The Poisson's ratio, shear modulus and basal-plane product of resistivity and mean free path given here for 8 crystals that contain copper came from PBEsol calculations run in the unnamed code.

```
crystal   structure  Poisson's ratio  shear modulus (GPa)  basal-plane product of resistivity and mean free path (×10⁻¹⁶ Ω m²)
AlCuIrRu       P4mm           0.3115                100.4                                                                7.458
Nb2CuRu      I4/mmm           0.3989                 47.2                                                                7.611
CuAuGe2       P-3m1           0.3744                 29.6                                                                8.008
CuAg3        I4/mmm           0.3811                 33.1                                                                8.210
TiTaCu2      P4/mmm           0.4011                 37.2                                                                9.862
NiCu2Ag      I4/mmm           0.3571                 52.5                                                               10.081
TiCuRuW        P4mm           0.3140                 95.8                                                               12.805
TaCuIr2      P4/mmm           0.3055                130.7                                                               24.531
```

Where the Poisson's ratio was higher, the shear modulus was mostly lower. Not every pair followed it. Nb2CuRu had a higher Poisson's ratio than CuAuGe2 (0.3989 against 0.3744), but a shear modulus of 47.2 GPa, which was higher than the 29.6 GPa of CuAuGe2. The Poisson's ratio was highest for TiTaCu2 and lowest for TaCuIr2, with values of 0.4011 and 0.3055.